Results for crystals that contain oxygen: densities

For 8 crystals that contain oxygen we calculated the densities with PBEsol in GPAW, and the results are in the table below. The mean atomic mass is simply derived from the formula, so it does not depend on the calculations.

```
crystal         structure  density (g/cm³)  mean atomic mass (u)
HfO2             fluorite            10.89                  70.2
FePbO3   cubic perovskite             9.27                  62.2
PbO                P4/nmm             9.24                 111.6
CoO               WC type             6.90                  37.5
SnO                P4/nmm             6.55                  67.4
NaAlO3   cubic perovskite             3.18                  19.6
MgO2                 R-3m             3.10                  18.8
SiO2               P6_222             2.37                  20.0
```

There is a rough trend that the density is higher where the mean atomic mass is higher. PbO and HfO2 go the other way. Although the mean atomic mass of PbO (111.6 u) is higher than that of HfO2 (70.2 u), the density of PbO (9.24 g/cm³) is lower than that of HfO2 (10.89 g/cm³). PbO is the less dense of the two even though its atoms are heavier. The reason is that they take up more room, with a volume per atom of 20.05 Å³ against 10.70 Å³ for HfO2. The highest density in the table belongs to HfO2 (10.89 g/cm³), the lowest density to SiO2 (2.37 g/cm³).